Runs in Quantum ESPRESSO with PBEsol gave the mean nearest-neighbour distance, band gap and density of the 10 crystals of space group C2 listed in the table.

| crystal | mean nearest-neighbour distance (Å) | band gap (eV) | density (g/cm³) |
|---|---|---|---|
| Al3As2PO12 | 1.666 | 4.1 | 3.067 |
| Ta2AsPO10 | 1.709 | 3.7 | 5.611 |
| ZrTi2NbSi6Ge2 | 2.569 | 0.0 | 5.500 |
| TaNb2CN2 | 2.220 | 0.0 | 10.408 |
| ZrSi3O8 | 1.649 | 5.3 | 2.358 |
| HfSi3O8 | 1.646 | 5.1 | 3.017 |
| Cs3RbO4 | 2.174 | 1.7 | 4.677 |
| TiSi3O8 | 1.634 | 4.4 | 2.079 |
| Cs2GePbO4 | 2.154 | 2.5 | 5.279 |
| SiGeSn2Se4S4 | 2.269 | 1.6 | 4.060 |

The density ranged from 2.079 g/cm³ for TiSi3O8 up to 10.408 g/cm³ for TaNb2CN2. Crystals with a larger band gap mostly had a lower density. Against this tendency, the density of Ta2AsPO10 (5.611 g/cm³) was higher than that of SiGeSn2Se4S4 (4.060 g/cm³), even though Ta2AsPO10 had the larger band gap (3.7 eV against 1.6 eV).